### Crystals that contain cadmium: calculated densities of states near the Fermi level

Calculations with PBE+D3(BJ), run in GPAW 26.7.0, gave the densities of states near the Fermi level of 10 crystals that contain cadmium, which are listed in the table. Structural relaxation had been carried out earlier with PBEsol, and the relaxed structures were used as given. Unlike the other columns, the mean atomic mass did not come from the calculations. It followed directly from the formula.

```
crystal     structure  mean atomic mass (u)  DOS within 0.2 eV of the Fermi level (states/eV per atom)
CdSnP2            R3m                  73.3                                                       0.13
Cd2Hg2SO3      P4/mmm                  88.3                                                       0.14
Cd2AsBr          P3m1                  94.9                                                       0.14
CdSnBiSb          R3m                 140.5                                                       0.17
Zn5Cd3           Pmm2                  83.0                                                       0.26
CdSiP2            R3m                  50.6                                                       0.28
LiCd        CsCl type                  59.7                                                       0.31
Mg5Cd3           Pmm2                  57.3                                                       0.32
Cd3Cu5           Pmm2                  81.9                                                       0.32
Mg3Cd      Cu3Au type                  46.3                                                       0.41
```

On the whole, the density of states near the Fermi level was lower where the mean atomic mass was higher, although the tendency was not strict. CdSnBiSb did not follow this tendency. Its mean atomic mass was higher than that of CdSnP2 (140.5 u against 73.3 u), yet its density of states near the Fermi level was higher, at 0.17 states/eV per atom against 0.13 states/eV per atom. Another exception was found for Cd3Cu5 and CdSiP2. Although the mean atomic mass of Cd3Cu5 was higher (81.9 u, compared with 50.6 u for CdSiP2), its density of states near the Fermi level of 0.32 states/eV per atom was higher than the 0.28 states/eV per atom of CdSiP2. Of the crystals in the table, Mg3Cd had the highest density of states near the Fermi level, at 0.41 states/eV per atom, and CdSnP2 the lowest density of states near the Fermi level, at 0.13 states/eV per atom.